Below are calculated density and volume per atom for 9 elemental crystals. Method: TPSS, program: JDFTx.

| crystal | density (g/cm³) | volume per atom (Å³) |
|---|---|---|
| Ti (fcc) | 4.62 | 17.22 |
| Ti (bcc) | 4.67 | 17.02 |
| As (R-3m) | 5.50 | 22.62 |
| Ga (Pm-3m) | 6.04 | 19.16 |
| La (bcc) | 6.34 | 36.36 |
| Zn (bcc) | 7.30 | 14.87 |
| Pb (bcc) | 11.58 | 29.72 |
| Pd (bcc) | 11.87 | 14.89 |
| Au (bcc) | 18.73 | 17.46 |

Sorting by volume per atom tells little about density. The two look unrelated in this set. To get the density in g/cm³, divide the mean atomic mass (u) by the volume per atom (Å³) and multiply by 1.6605. Ti (fcc) and Au are close in volume per atom, 17.22 Å³ against 17.46 Å³. In density they sit well apart, 4.62 g/cm³ against 18.73 g/cm³.